For 15 crystals of space group P1 we list here the Poisson's ratio, Young's modulus and bulk modulus, which were obtained from calculations with MACE-MPA-0+D3(BJ), carried out in MACE.

| crystal | Poisson's ratio | Young's modulus (GPa) | bulk modulus (GPa) |
|---|---|---|---|
| Hg2GeSnAs3P | 0.376 | 37.4 | 50 |
| Cd5Hg3Te6SeS | 0.364 | 33.4 | 41 |
| Al4In2WO12 | 0.354 | 159.3 | 181 |
| AlIn5WO12 | 0.335 | 163.2 | 165 |
| Al4Ga2SbAs3P2 | 0.309 | 95.4 | 83 |
| Al4Ga2Sb3AsP2 | 0.305 | 86.2 | 74 |
| AlGa5Sb2As4 | 0.295 | 78.6 | 64 |
| AlGa2In3N6 | 0.288 | 176.1 | 138 |
| P8Se11O | 0.285 | 23.7 | 18 |
| Cs2BiSbO4 | 0.284 | 31.1 | 24 |
| MgZn3Si2Ge2O12 | 0.257 | 98.0 | 67 |
| AlIn2Se3 | 0.252 | 35.8 | 24 |
| ZrHfBr6Cl2 | 0.250 | 18.3 | 12 |
| ZrSi3Ge2O12 | 0.231 | 58.6 | 36 |
| Be4I5Br3 | 0.186 | 19.2 | 10 |

The Poisson's ratios range from 0.186 for Be4I5Br3 up to 0.376 for Hg2GeSnAs3P. The bulk modulus broadly follows the Poisson's ratio, so that crystals whose Poisson's ratio is higher tend to have a bulk modulus that is higher too. The tendency does not hold everywhere. Compared with AlGa2In3N6, Cd5Hg3Te6SeS has the higher Poisson's ratio (0.364 against 0.288) but a bulk modulus that is lower, 41 GPa against 138 GPa. AlGa2In3N6 and Cs2BiSbO4 have nearly the same Poisson's ratio, 0.288 and 0.284, but their bulk moduli differ clearly, at 138 GPa and 24 GPa.